# Minimum direct gap, electron affinity and ionisation energy of films that contain oxygen

The table holds calculated minimum direct gap, electron affinity and ionisation energy. It covers 9 films that contain oxygen. The calculations used PBE in SIESTA. The crystal structures were relaxed beforehand with a different method, LDA.

```
crystal	crystal structure	film	minimum direct gap (eV)	electron affinity (eV)	ionisation energy (eV)
ScZnAlO4(11-20)	R3m	8.0 Å	3.5	2.303	5.66
LaYO3(11-20)	P-3m1	3.8 Å	3.4	0.830	4.09
HfTiO4(100)	P-42_1m	4.7 Å	3.8	3.803	7.56
ZrTiO4(100)	P2_1	14.5 Å	2.5	4.496	7.00
ZrHfO4(010)	Pmmn	3.5 Å	3.7	2.219	5.87
SiO2(110)	I-4	12.3 Å	4.1	3.860	7.85
CaMoO4(001)	I4_1/a	11.1 Å	3.2	3.861	7.10
Ti3O5(001)	Cmcm	4.9 Å	0.9	3.689	4.50
HfWO4(001)	P2_1/c	7.7 Å	0.2	3.637	3.88
```

There is a positive tendency. Where the electron affinity is larger, the ionisation energy is mostly higher too. Compare ZrTiO4(100) and HfTiO4(100). The electron affinity of ZrTiO4(100) is larger: 4.496 eV against 3.803 eV. But its ionisation energy is lower: 7.00 eV against 7.56 eV.

For the 3 crystals that contain titanium, the electron affinity averages 3.996 eV. The remaining crystals average 2.785 eV. The electron affinity is largest for ZrTiO4(100), 4.496 eV, and smallest for LaYO3(11-20), 0.830 eV.